Values of defect formation energy and density of states near the Fermi level for 17 point defects in crystals that contain tin are given below. They were calculated with CP2K 2026.2 at the PBEsol level.

```
crystal     crystal structure                                               defect  defect formation energy (eV)  DOS within 0.4 eV of the Fermi level (states/eV per atom)
Si3GeSnC3                 R3m                     H interstitial, cell of 33 atoms                          0.32                                                       0.11
BaCdSnH2                 P3m1                  Sn-on-Cd antisite, cell of 40 atoms                          0.68                                                       0.13
Si2GeSn                  P3m1                     H interstitial, cell of 33 atoms                          0.78                                                       0.14
Si2Ge7Sn                  R3m                         Sn vacancy, cell of 39 atoms                          1.49                                                       0.19
Li7Sn2                   Cmmm         Sn vacancy (next to 14 Li), cell of 35 atoms                          0.91                                                       0.21
Si3Ge5Sn2                 R3m           Sn vacancy (site 1 of 2), cell of 29 atoms                          0.72                                                       0.22
CdSnTe2                  R-3m                         Sn vacancy, cell of 27 atoms                          0.66                                                       0.29
HfSnTe2S2                Imma                   S-on-Sn antisite, cell of 24 atoms                          1.88                                                       0.31
GeSnAsP                    Cm                         Ge vacancy, cell of 35 atoms                          1.50                                                       0.33
CuPtSn2                 P-6m2                         Cu vacancy, cell of 31 atoms                          0.18                                                       0.39
Li2ZnPd4Sn               R-3m                  Sn-on-Zn antisite, cell of 32 atoms                          0.25                                                       0.39
CuAu5Sn6                 C2/m          Sn vacancy (next to 6 Au), cell of 35 atoms                          1.40                                                       0.39
TiSn3Te4S4                R3m  S vacancy (next to 2 Sn and 1 Ti), cell of 23 atoms                          1.28                                                       0.42
Ca2Ge2Sn               P4/mbm                         Ca vacancy, cell of 29 atoms                          3.13                                                       0.48
Sc3SnC                  Pm-3m                    Sc interstitial, cell of 36 atoms                          4.78                                                       0.56
Ta6GeSn                  Pm-3                  Ta-on-Sn antisite, cell of 32 atoms                         −0.78                                                       0.86
Ti5Sn3               P6_3/mcm          Ti vacancy (15-fold site), cell of 31 atoms                          1.21                                                       0.96
```

The Sc interstitial in Sc3SnC has the highest defect formation energy in the table, at 4.78 eV. The Ta-on-Sn antisite in Ta6GeSn has the lowest, at −0.78 eV. We find no clear trend of the density of states near the Fermi level with the defect formation energy in this set. Each defect is neutral. Its energy assumes that atoms are exchanged with the pure elements.